# Hydrogen-doped crystals, calculated distance to the site's neighbours, substitution energy and change in volume per atom

For 8 hydrogen-doped crystals, the distance to the site's neighbours, substitution energy and change in volume per atom were calculated with MACE-MPA-0+D3(BJ) in MACE 0.3.16 and are given in the table.

| crystal | crystal structure | defect | mean distance to neighbours (Å) | substitution energy (eV) | change in volume (%) |
|---|---|---|---|---|---|
| La2O3 | P-3m1 | H-doped, cell of 45 atoms | 2.4360 | 4.5 | -0.386 |
| ZnIn4CdO8 | F-43m | H-doped, cell of 28 atoms | 2.2726 | 3.9 | 0.273 |
| YTaO4 | P2_1 | H-doped, cell of 24 atoms | 2.1059 | 4.7 | -0.622 |
| GeSnO4 | P2/c | H-doped, cell of 24 atoms | 2.0856 | 3.6 | 1.502 |
| ZnO | zinc blende | H-doped, cell of 32 atoms | 1.9491 | 3.8 | -0.751 |
| BeO | P4_2/mnm | H-doped, cell of 64 atoms | 1.7027 | 5.7 | -0.751 |
| ZrSiO4 | I4_1/amd | H-doped, cell of 36 atoms | 1.5027 | 3.9 | -0.253 |
| MgCO3 | R-3c | H-doped, cell of 30 atoms | 1.1359 | 4.6 | 0.723 |

Distance to the site's neighbours ranges from 1.1359 Å for H-doped MgCO3 to 2.4360 Å for H-doped La2O3. No clear link between distance to the site's neighbours and substitution energy appears here. H-doped YTaO4 and H-doped GeSnO4 have nearly the same distance to the site's neighbours (2.1059 Å and 2.0856 Å) but clearly different substitution energy (4.7 eV and 3.6 eV).

The energies are for neutral defects, with the pure elements as the source and sink of atoms.